This table lists volume per atom, shear modulus and bulk modulus for 10 crystals of three elements, all calculated with r2SCAN+D3(BJ) in the unnamed plane-wave code.

\begin{tabular}{lrrr}
\hline
crystal & volume per atom (Å³) & shear modulus (GPa) & bulk modulus (GPa) \\
\hline
Ti3Te4S2 (P1) & 25.19 & 16.5 & 32.1 \\
ZnCdCl4 (C2/m) & 22.91 & 12.4 & 24.8 \\
Sc2CN (P4/mmm) & 11.92 & 119.8 & 188.0 \\
BiTeS2 (C2) & 29.96 & 8.4 & 19.9 \\
YIO (P4/nmm) & 23.66 & 23.7 & 35.8 \\
Ba6GaN5 (P6\_3/mcm) & 24.50 & 14.2 & 57.7 \\
PdTeSe (P3m1) & 21.86 & 20.1 & 66.9 \\
CdHg3O4 (Pm) & 15.31 & 15.2 & 65.3 \\
GaAlN2 (R-3m) & 8.72 & 196.7 & 267.2 \\
GeSeS (P3m1) & 21.28 & 24.6 & 39.4 \\
\hline
\end{tabular}

Of all the crystals listed, BiTeS2 comes out with the largest volume per atom, 29.96 Å³, while GaAlN2 has the smallest, 8.72 Å³. Crystals with a larger volume per atom mostly have a lower bulk modulus. It doesn't hold for Ba6GaN5 compared with ZnCdCl4. Its volume per atom is larger (24.50 Å³ against 22.91 Å³), yet its bulk modulus, at 57.7 GPa, is higher than that of ZnCdCl4, at 24.8 GPa. The 3 crystals that contain nitrogen have a mean volume per atom of 15.05 Å³, the rest 22.88 Å³.